# Crystals of space group P3m1, calculated elastic constant C12, formation energy and elastic constant C13

9 crystals of space group P3m1. Columns: elastic constant C12, formation energy and elastic constant C13. Values calculated with PET-MAD-S 1.6, run in UPET 0.3.1.

| crystal | C12 (GPa) | formation energy (eV/atom) | C13 (GPa) |
|---|---|---|---|
| Mg3Te2Se | 28.14 | -1.1904 | 24.89 |
| TaNbC2 | 128.16 | -0.7167 | 181.30 |
| TaWMo2N4 | 183.43 | -0.3812 | 208.34 |
| GaIn5SbAs5 | 38.98 | -0.3265 | 30.22 |
| AlBP2 | 38.48 | -0.2794 | 40.97 |
| AlGaIn2Sb4 | 31.48 | -0.2143 | 23.62 |
| In6PN5 | 92.84 | -0.0829 | 82.08 |
| Al2InBSb4 | 33.63 | 0.0677 | 29.58 |
| CuAgIrRu | 137.11 | 0.1669 | 87.90 |

Of all entries, CuAgIrRu has the highest formation energy and Mg3Te2Se the lowest (0.1669 eV/atom and -1.1904 eV/atom). The table gives no clear link between elastic constant C12 and formation energy.